### Calculated formation energy and band gap, crystals that contain gallium

This table holds formation energy and band gap of 9 crystals that contain gallium. None of it is measured. I calculated everything with LDA in Quantum ESPRESSO. The mean atomic mass follows from the formula alone.

```
crystal             formation energy (eV/atom)  mean atomic mass (u)  band gap (eV)
Ga7InSb8 (P3m1)                          -0.10                 98.56           0.00
Al4GaInP6 (P3m1)                         -0.49                 39.86           0.99
Ga2AsP (R3m)                             -0.35                 61.34           1.02
Ga7InP8 (P3m1)                           -0.36                 53.17           0.82
Sr3Ga3Si2GeH3 (R3)                       -0.56                 50.32           0.24
GaIn2AsP2 (P-3m1)                        -0.04                 72.71           0.00
AlGaSbAs (P3m1)                          -0.24                 73.35           0.28
AlGa3AsPN2 (Cm)                          -0.41                 46.26           0.00
Y3Ga2In3N8 (Cm)                          -0.84                 53.92           1.06
```

Where the mean atomic mass is higher, the formation energy is mostly higher as well. Compare Y3Ga2In3N8 and AlGa3AsPN2. The mean atomic mass of Y3Ga2In3N8 is higher (53.92 u against 46.26 u), but its formation energy, -0.84 eV/atom, is lower than that of AlGa3AsPN2, -0.41 eV/atom. The formation energy is highest for GaIn2AsP2, with -0.04 eV/atom, and lowest for Y3Ga2In3N8, with -0.84 eV/atom.